# Calculated maximum gap near the Fermi level and maximum atomic spin moment of point defects in crystals that contain copper

For 6 point defects in crystals that contain copper we calculated the maximum gap near the Fermi level and maximum atomic spin moment with mBEEF in VASP 6.6.1, and the results are in the table below. Before these calculations, all structures were relaxed with r2SCAN.

<table>
<tr><th>crystal</th><th>crystal structure</th><th>defect</th><th>max. gap near the Fermi level (eV)</th><th>max. spin moment of an atom (μB)</th></tr>
<tr><td>Cu2ZnSnS4</td><td>I-42m</td><td>Cr-doped, cell of 40 atoms</td><td>0.247</td><td>3.67</td></tr>
<tr><td>Cu2HgSiTe4</td><td>I-42m</td><td>Bi-doped, cell of 40 atoms</td><td>0.458</td><td>0.20</td></tr>
<tr><td>BaCu3O4</td><td>Cmmm</td><td>16.7% Li</td><td>0.561</td><td>0.56</td></tr>
<tr><td>Cu2GeO4</td><td>I4_1/amd</td><td>S-doped, cell of 28 atoms</td><td>0.638</td><td>0.68</td></tr>
<tr><td>Cu2AgPS4</td><td>Pmn2_1</td><td>Sb-doped, cell of 32 atoms</td><td>0.922</td><td>0.18</td></tr>
<tr><td>BaCu2O2</td><td>I4_1/amd</td><td>Ni-doped, cell of 30 atoms</td><td>1.331</td><td>0.91</td></tr>
</table>

In this table the maximum atomic spin moment and the maximum gap near the Fermi level do not seem to be related in any clear way. In terms of maximum gap near the Fermi level, Cr-doped Cu2ZnSnS4 sits at the low end with 0.247 eV and Ni-doped BaCu2O2 at the high end with 1.331 eV.